# Single layers: mean nearest-neighbour distance and minimum direct gap

I ran PBE calculations in VASP on 10 single layers to get their mean nearest-neighbour distance and minimum direct gap. The table gives the results.

| crystal | mean nearest-neighbour distance (Å) | minimum direct gap (eV) |
|---|---|---|
| WMoO4 | 2.04 | 1.71 |
| MoS3 | 2.19 | 1.39 |
| LiAlCl4 | 2.35 | 4.68 |
| AlGaIn4S6 | 2.42 | 1.97 |
| BiAsS3 | 2.44 | 1.18 |
| HfPtS4 | 2.45 | 1.15 |
| HfRe2MoSe4S4 | 2.46 | 0.82 |
| Zr3Se2S4 | 2.60 | 0.99 |
| Y2Se3 | 2.81 | 2.50 |
| ZnCdI4 | 2.91 | 2.27 |

The largest minimum direct gap here belongs to LiAlCl4, at 4.68 eV. At the other end is HfRe2MoSe4S4, with 0.82 eV. As far as I can tell, the mean nearest-neighbour distance and the minimum direct gap vary independently in this table. Averaged over the 6 crystals that contain sulfur, the minimum direct gap is 1.25 eV. For the rest it is 2.79 eV.